The table below covers 17 crystals that contain nitrogen. The bulk modulus and shear modulus in it were calculated with PET-MAD-S 1.6, using UPET 0.3.1. The mean atomic mass is set by the formula alone, and the calculations don't enter into it.

| crystal | structure | bulk modulus (GPa) | mean atomic mass (u) | shear modulus (GPa) |
|---|---|---|---|---|
| NbVN2 | P3m1 | 226 | 43 | 38.02 |
| Sc2GaN3 | Immm | 208 | 34 | 132.72 |
| YSc2In2N5 | Imm2 | 185 | 48 | 114.83 |
| NbMo3N4 | P-3m1 | 297 | 55 | 176.62 |
| W2MoN3 | P-62c | 326 | 84 | 128.55 |
| ZrWMoN3 | Cmc2_1 | 272 | 69 | 149.32 |
| Zr4Hf2CN5 | C2/m | 211 | 67 | 142.21 |
| ZrSi4GeN8 | R3m | 254 | 28 | 180.70 |
| Ti2N2O | I4/mmm | 162 | 28 | 45.63 |
| Zr2TiN3 | C2/m | 218 | 45 | 137.26 |
| YN | P6_3/mmc | 124 | 51 | 56.93 |
| Tl3S3N | R3m | 21 | 103 | 7.20 |
| Ta2Nb3C2N3 | Amm2 | 259 | 71 | 179.21 |
| Pt2BiN3 | P2_1 | 93 | 107 | 35.09 |
| Ga4P3N | R3m | 94 | 48 | 54.80 |
| TiNbCN | P4/mmm | 253 | 42 | 163.01 |
| AlGaAsN | Pmm2 | 107 | 46 | 59.24 |

Among these crystals, ZrSi4GeN8 has the highest shear modulus, 180.70 GPa, while Tl3S3N has the lowest, 7.20 GPa. Now compare shear modulus with bulk modulus: crystals with a higher shear modulus mostly have a higher bulk modulus too. If you compare TiNbCN with W2MoN3, it goes against the trend. TiNbCN has the higher shear modulus (163.01 GPa against 128.55 GPa), and still its bulk modulus (253 GPa) is lower than that of W2MoN3 (326 GPa). Take the 3 crystals that contain carbon. Their mean shear modulus is 161.48 GPa. For the remaining crystals it's 94.06 GPa. Whether all of these crystals can be made is a separate question that calculations of this kind do not answer, since some exist only on paper.